The table lists 10 crystals that contain barium with their Young's modulus and static permittivity, calculated with PBEsol in VASP.

```
crystal,structure,Young's modulus (GPa),static relative permittivity
BaSrTaAlO6,F-43m,275,24.46
Ba4ZrHf2TiO12,P4/mmm,267,158.15
Ba3ZrHf2O9,P4/mmm,264,49.11
Ba2TaGaO6,P4/mmm,253,48.29
Ba2HfPbO6,I4/m,127,29.18
BaBiAsO6,P312,101,12.45
BaCaO2,P-6m2,94,18.19
BaMo2PbO8,I-4,62,26.96
BaSr5H3N3,P31m,61,16.44
Ba3Te2Se,P-6m2,44,13.07
```

A tendency is seen for the static permittivity to be higher in crystals whose Young's modulus is higher. Against the tendency, the static permittivity of BaSrTaAlO6 is lower than that of Ba2TaGaO6 (24.46 against 48.29), although BaSrTaAlO6 has the higher Young's modulus (275 GPa against 253 GPa). For Ba4ZrHf2TiO12 and Ba3ZrHf2O9, the Young's moduli nearly coincide at 267 GPa and 264 GPa, whereas the static permittivity is 158.15 for Ba4ZrHf2TiO12 and 49.11 for Ba3ZrHf2O9.